The following formation energy, bulk modulus, mean nearest-neighbour distance and shear modulus of 16 crystals of two elements were calculated with VASP at the LDA level.

| crystal | formation energy (eV/atom) | bulk modulus (GPa) | mean nearest-neighbour distance (Å) | shear modulus (GPa) |
|---|---|---|---|---|
| WO2 (rutile) | -2.306 | 331.38 | 1.9575 | 159.20 |
| ZrC (rock salt) | -0.933 | 246.96 | 2.3241 | 176.47 |
| HfO2 (rutile) | -3.941 | 243.34 | 2.0603 | 109.06 |
| YPt2 (cubic Laves) | -1.129 | 197.06 | 2.8232 | 91.62 |
| HfC (zinc blende) | -0.275 | 173.41 | 2.1475 | 22.85 |
| Al3Rh (Cu3Au type) | -0.500 | 154.85 | 2.7002 | 53.43 |
| ZrSi (rock salt) | -0.756 | 126.31 | 2.6560 | 50.88 |
| RhSn2 (fluorite) | -0.462 | 124.01 | 2.7185 | 35.86 |
| InAg3 (Cu3Au type) | -0.056 | 120.39 | 2.8923 | 29.69 |
| PdSn2 (fluorite) | -0.447 | 101.46 | 2.7692 | 24.06 |
| SiGe (wurtzite) | 0.035 | 85.05 | 2.3879 | 59.13 |
| Cd2Ge (antifluorite) | 0.111 | 63.56 | 2.7775 | 10.51 |
| SiSn (Pmma) | 0.141 | 62.68 | 2.4955 | 34.66 |
| CaCl2 (fluorite) | -2.612 | 50.14 | 2.8265 | 17.24 |
| LaSc3 (Cu3Au type) | 0.088 | 48.91 | 3.2797 | 14.32 |
| Na3Pb2 (Cmmm) | -0.152 | 19.33 | 3.2527 | 8.27 |

ZrC has the highest shear modulus in the table (176.47 GPa), and Na3Pb2 has the lowest shear modulus (8.27 GPa). A higher bulk modulus generally goes with a higher shear modulus across these crystals. HfC and SiGe go against this tendency: HfC has the higher bulk modulus (173.41 GPa against 85.05 GPa), yet its shear modulus is lower (22.85 GPa against 59.13 GPa). ZrC and HfO2 nearly match in bulk modulus, at 246.96 GPa and 243.34 GPa, while their shear moduli of 176.47 GPa and 109.06 GPa are well apart.